For 8 crystals that contain tungsten, mean nearest-neighbour distance and density were calculated with CP2K 2026.2 at the PBE level, and the results are collected below. The mean atomic mass is not a calculated result but follows from the formula.

```
crystal           mean atomic mass (u)  mean nearest-neighbour distance (Å)  density (g/cm³)
TiWSn4 (Fdd2)                      118                                 2.86             8.89
WMo (Imma)                         140                                 2.75            14.53
Al3Ru2W3 (Pmm2)                    104                                 2.64            11.63
W2MoSi3Ge3 (C2)                     85                                 2.62             9.71
TiNi3Ir3W (Pmm2)                   123                                 2.62            15.28
Ti2NiWSi4 (Pm)                      56                                 2.39             6.52
WP2 (P6_3/mmc)                      82                                 2.27             8.13
WSiN2 (P3m1)                        60                                 1.83             9.47
```

At 15.28 g/cm³, the density of TiNi3Ir3W is the highest in the set, while Ti2NiWSi4 comes lowest with 6.52 g/cm³. With some exceptions, the crystals whose density is higher also show a higher mean atomic mass. For W2MoSi3Ge3 and TiWSn4, things go the other way: W2MoSi3Ge3 leads in density with 9.71 g/cm³ against 8.89 g/cm³, but its mean atomic mass is lower, at 85 u compared with 118 u. The lower density of TiWSn4 compared with W2MoSi3Ge3 comes from the volume per atom, 22.00 Å³ against 14.54 Å³. That outweighs the heavier atoms of TiWSn4, since density is mean atomic mass divided by volume per atom. Of the crystals listed, 3 contain silicon. Their mean density is 8.57 g/cm³, while the remaining ones average 11.69 g/cm³.